**Table of computed maximum atomic spin moment, density of states near the Fermi level and Fermi velocity for crystals that contain rhodium**

For 12 crystals that contain rhodium, the maximum atomic spin moment, density of states near the Fermi level and Fermi velocity given here were obtained from calculations with WC, performed in FLEUR MaX-R8.1. The crystal structures used in these calculations had previously been relaxed with PBEsol. Of the quantities listed, the mean atomic mass alone is taken from the formula and not from the calculations.

| crystal | structure | max. spin moment of an atom (μB) | DOS within 0.2 eV of the Fermi level (states/eV per atom) | mean Fermi velocity (×10⁵ m/s) | mean atomic mass (u) |
|---|---|---|---|---|---|
| VRh2Sn | Heusler | 1.56 | 1.518 | 1.75 | 93.9 |
| NiRh2Sn | Heusler | 0.59 | 1.262 | 1.86 | 95.8 |
| AlNiRhRu | F-43m | 0.27 | 1.333 | 2.18 | 72.4 |
| FeCoPtRh | Pmmm | 2.87 | 1.194 | 2.90 | 103.2 |
| Mn2GaRh | P4/mmm | 3.26 | 0.727 | 2.96 | 70.6 |
| AlRhRu | Pmmm | 0.35 | 1.273 | 3.00 | 77.0 |
| CoRhRu2 | Pmm2 | 0.90 | 1.179 | 3.43 | 91.0 |
| NiRh2 | P-3m1 | 0.36 | 1.620 | 3.43 | 88.2 |
| CuAg2Rh | P4/mmm | 0.38 | 0.838 | 3.81 | 95.5 |
| AlCoRh | Pmmm | 1.83 | 0.824 | 4.03 | 62.9 |
| MnGaNiRh | Pmmm | 3.47 | 0.408 | 4.29 | 71.6 |
| MnInNiRh | Pmmm | 3.64 | 0.409 | 4.41 | 82.8 |

Crystals with a higher density of states near the Fermi level generally have a smaller maximum atomic spin moment, although the relation is not strict. One deviation concerns VRh2Sn and CuAg2Rh. The density of states near the Fermi level is higher for VRh2Sn, at 1.518 states/eV per atom against 0.838 states/eV per atom, but the maximum atomic spin moment of VRh2Sn, 1.56 μB, is larger than that of CuAg2Rh, 0.38 μB. Whether each of these crystals can be made is not settled by calculations of this type, and some have so far been described only on paper.